**Surface energy and density of states near the Fermi level of films that contain ruthenium**

Calculations with PBE, run in FLEUR MaX-R8.1, supply the surface energy and density of states near the Fermi level of the 11 films that contain ruthenium in the table.

\begin{tabular}{lrrrr}
\hline
crystal & crystal structure & film & surface energy (J/m²) & DOS within 0.2 eV of the Fermi level (states/eV per atom) \\
\hline
CoRu2Sn(110) & Heusler & 8.8 Å & 1.609 & 1.6 \\
RuSi(110) & CsCl type & 10.4 Å & 1.619 & 0.4 \\
Al2NiRu(110) & P4/mmm & 6.4 Å & 1.925 & 0.5 \\
ScHfRu2(110) & P4/mmm & 9.1 Å & 2.199 & 0.9 \\
Al2CoRu(110) & Heusler & 10.4 Å & 2.266 & 0.8 \\
AlRu(110) & CsCl type & 17.0 Å & 2.270 & 0.9 \\
NbAlRu2(110) & P4/mmm & 6.6 Å & 2.278 & 0.8 \\
Mn2RuSi(110) & F-43m & 4.1 Å & 2.325 & 0.7 \\
TaAlRu2(110) & P4/mmm & 8.8 Å & 2.376 & 0.6 \\
CoRu(10-10) & P-3m1 & 9.2 Å & 2.404 & 1.2 \\
IrRu2(100) & Immm & 9.5 Å & 2.963 & 1.3 \\
\hline
\end{tabular}

At the top of the range in surface energy stands IrRu2(100) with 2.963 J/m². At the bottom stands CoRu2Sn(110) with 1.609 J/m². The density of states near the Fermi level varies from crystal to crystal without any evident link to the surface energy. The surface energy hardly separates CoRu2Sn(110) from RuSi(110), at 1.609 J/m² and 1.619 J/m², while the density of states near the Fermi level does, at 1.6 states/eV per atom and 0.4 states/eV per atom.